For 7 crystals that contain oxygen, the elastic constant C13, Debye temperature and elastic constant C44 were calculated with SevenNet-l3i5 in SevenNet and are given below. The column for mean atomic mass is derived from the formula alone.

| crystal | C13 (GPa) | mean atomic mass (u) | elastic Debye temperature (K) | C44 (GPa) |
|---|---|---|---|---|
| Sc4S3O3 (R32) | 64.8 | 32.4 | 440.27 | 43.6 |
| LaTaS2O2 (R-3m) | 96.0 | 69.3 | 315.72 | 49.7 |
| BaCaRu2O6 (P4/mmm) | 119.2 | 47.6 | 419.12 | 50.8 |
| KLaRu2O6 (P4/mmm) | 132.5 | 47.6 | 439.54 | 51.8 |
| TiAlBi2O6 (P4/mmm) | 135.2 | 58.9 | 399.49 | 60.6 |
| MgGaInO4 (R3m) | 102.1 | 39.0 | 469.56 | 61.6 |
| Ca3ZnO4 (P4/mmm) | 66.1 | 31.2 | 580.40 | 68.8 |

The Debye temperature ranges from 315.72 K for LaTaS2O2 to 580.40 K for Ca3ZnO4. Where the mean atomic mass is higher, the Debye temperature is usually lower. Compare MgGaInO4 and Sc4S3O3: mean atomic mass 39.0 u and 32.4 u, Debye temperature 469.56 K and 440.27 K. Despite the higher mean atomic mass, MgGaInO4 has the higher Debye temperature.